**Crystals of space group Fdd2: mean nearest-neighbour distance, effective hole mass and effective electron mass**

Listed below are mean nearest-neighbour distance, effective hole mass and effective electron mass of 14 crystals of space group Fdd2. All values were calculated with PBEsol using VASP.

| crystal | mean nearest-neighbour distance (Å) | hole mass (mₑ) | electron mass (mₑ) |
|---|---|---|---|
| NaLiH4N2 | 1.34 | 1.16 | 0.447 |
| ZnPCN | 1.53 | 1.29 | 0.808 |
| As2O3 | 1.80 | 1.32 | 1.157 |
| Sb2O3 | 1.97 | 1.04 | 0.919 |
| Au2O3 | 1.98 | 2.05 | 0.932 |
| In2O3 | 2.12 | 1.03 | 0.143 |
| P2Se5 | 2.17 | 0.83 | 0.503 |
| Au2GeS3 | 2.31 | 0.86 | 0.369 |
| Ta2Te2S9 | 2.35 | 1.04 | 1.165 |
| As2Se5 | 2.37 | 0.94 | 0.539 |
| Ta2Te2Se9 | 2.51 | 0.79 | 0.739 |
| SnSe2 | 2.55 | 0.32 | 0.155 |
| Sr3As4 | 2.76 | 0.90 | 0.310 |
| NaBiTe2 | 3.03 | 0.66 | 0.101 |

- A larger effective electron mass tends to go with a larger effective hole mass, though not without exceptions.
- The tendency fails for Ta2Te2Se9 and In2O3: effective electron mass 0.739 mₑ against 0.143 mₑ, effective hole mass 0.79 mₑ against 1.03 mₑ. The crystal with the larger effective electron mass, Ta2Te2Se9, has the smaller effective hole mass.
- With effective electron mass 0.919 mₑ for Sb2O3 and 0.932 mₑ for Au2O3, the two are close, yet their effective hole masses differ clearly: 1.04 mₑ against 2.05 mₑ.
- The largest effective electron mass is that of Ta2Te2S9, at 1.165 mₑ, and the smallest is that of NaBiTe2, at 0.101 mₑ.